PBE+SOC calculations in SIESTA 5.4.2 gave the band gap, density, formation energy and volume per atom listed here for 7 crystals of three elements.

| crystal | band gap (eV) | density (g/cm³) | formation energy (eV/atom) | volume per atom (Å³) |
|---|---|---|---|---|
| SiGeSn2 (P3m1) | 0.00 | 4.77 | 0.104 | 29.41 |
| LiAgTe (P4/nmm) | 0.00 | 6.29 | -0.437 | 21.33 |
| LiAgS (P4/nmm) | 0.98 | 4.99 | -0.690 | 16.29 |
| CsHgF3 (cubic perovskite) | 0.98 | 6.61 | -2.363 | 19.63 |
| In3BrCl2 (P-6m2) | 1.39 | 3.95 | -0.908 | 34.68 |
| Rb3BrCl2 (P-6m2) | 4.18 | 2.90 | -2.093 | 38.81 |
| CsCaF3 (cubic perovskite) | 7.00 | 4.07 | -3.739 | 18.77 |

In most pairs of crystals, the one with the larger band gap has the lower density. Compare CsHgF3 and SiGeSn2: the band gap is 0.98 eV against 0.00 eV, so larger for CsHgF3, but the density of CsHgF3, 6.61 g/cm³, is higher than the 4.77 g/cm³ of SiGeSn2. The highest density belongs to CsHgF3 (6.61 g/cm³), the lowest to Rb3BrCl2 (2.90 g/cm³).